Below are the substitution energy, change in volume per atom and density of states near the Fermi level of 12 point defects in crystals that contain tantalum. They were calculated, not measured. The method was r2SCAN, and the program was VASP 6.6.1.

| crystal | crystal structure | defect | substitution energy (eV) | change in volume (%) | DOS within 0.4 eV of the Fermi level (states/eV per atom) |
|---|---|---|---|---|---|
| Ta4NbC5 | C2/m | W-doped, cell of 30 atoms | 1.9 | −0.44 | 0.315 |
| TaRu3 | Cu3Au type | Mo-doped, cell of 32 atoms | 0.8 | −0.42 | 1.025 |
| Ta3Au | Pm-3n | Pt-doped, cell of 32 atoms | −1.6 | −0.34 | 1.040 |
| Zr2TaC2N | I4/mmm | Sn-doped, cell of 30 atoms | 5.9 | 0.33 | 0.267 |
| TaNb2SiC4 | P3m1 | B-doped, cell of 32 atoms | 0.7 | 0.73 | 0.357 |
| TaNbCo6 | Fm-3m | Zr-doped, cell of 32 atoms | 0.4 | 0.79 | 0.869 |
| Ta2Si | I4/mcm | Sn-doped, cell of 24 atoms | 2.7 | 0.84 | 0.518 |
| TaC | rock salt | Bi-doped, cell of 54 atoms | 7.4 | 1.64 | 0.260 |
| TaCo2 | cubic Laves | Mo-doped, cell of 24 atoms | 0.5 | 2.14 | 1.049 |
| Hf2Ta3NbC6 | P2/m | Pb-doped, cell of 24 atoms | 7.5 | 3.49 | 0.258 |
| Ta4W2CN5 | Pm | S-doped, cell of 24 atoms | 3.0 | 3.94 | 0.306 |
| HfTi2TaSi8 | Pm | Pb-doped, cell of 24 atoms | 6.0 | 6.94 | 0.317 |

- Sorted by density of states near the Fermi level, the table starts with Pb-doped Hf2Ta3NbC6 at 0.258 states/eV per atom. It ends with Mo-doped TaCo2 at 1.049 states/eV per atom.
- Where the substitution energy is higher, the density of states near the Fermi level is mostly lower.
- Pb-doped HfTi2TaSi8 and S-doped Ta4W2CN5 go against this tendency. Pb-doped HfTi2TaSi8 has the higher substitution energy, 6.0 eV against 3.0 eV. Yet its density of states near the Fermi level is higher, 0.317 states/eV per atom against 0.306 states/eV per atom.
- The mean density of states near the Fermi level is 0.294 states/eV per atom for the 6 crystals that contain carbon. For the rest it is 0.803 states/eV per atom.

Each defect is neutral. Its energy counts exchanged atoms against the pure elements.